Elastic constant C11, Debye temperature, density and minimum optical phonon frequency across crystals that contain yttrium

Each row is one of 15 crystals that contain yttrium, with its elastic constant C11, Debye temperature, density and minimum optical phonon frequency as calculated with PBEsol in VASP.

```
crystal                   C11 (GPa)  elastic Debye temperature (K)  density (g/cm³)  min. optical phonon at Γ (cm⁻¹)
YInN2 (R3m)                   190.3                            323              5.8                             81.0
Y2Sc4InN7 (I4mm)              370.9                            688              5.5                             85.4
YAlAg2 (Heusler)              115.2                            214              7.2                             91.7
YCdAg2 (Heusler)              100.5                            198              8.6                             84.4
YGaO3 (cubic perovskite)      362.2                            618              6.3                           -164.6
YPS4 (I-4)                     67.7                            276              3.1                             83.7
Y3PbC (Pm-3m)                 185.3                            349              7.0                             89.8
YNiSb (half-Heusler)          207.4                            352              7.3                            172.9
Y3AlP4 (Pm-3m)                205.8                            429              4.1                           -132.4
Y2ScInN4 (R-3m)               347.5                            585              6.3                             93.4
YRh2 (cubic Laves)            244.2                            358              9.5                             70.0
YSc2InN4 (I4/mmm)             342.1                            651              5.9                            115.9
YPt3 (Cu3Au type)             283.6                            298             16.7                            124.0
Y2MgS4 (spinel)                88.2                            310              3.3                             55.3
YScInN3 (I4mm)                345.6                            593              6.3                            108.2
```

Most of the time, the crystal with the higher elastic constant C11 is also the one with the higher Debye temperature. Take YPt3 and Y3PbC, though. The elastic constant C11 of YPt3 is higher, 283.6 GPa to 185.3 GPa, but its Debye temperature, at 298 K, is lower than the 349 K of Y3PbC. The 4 crystals that contain scandium have a mean elastic constant C11 of 351.5 GPa, and the rest a mean of 186.4 GPa. A negative value in this phonon table is shorthand for an imaginary frequency. Once you have one of those, you know the structure wouldn't stay in this form.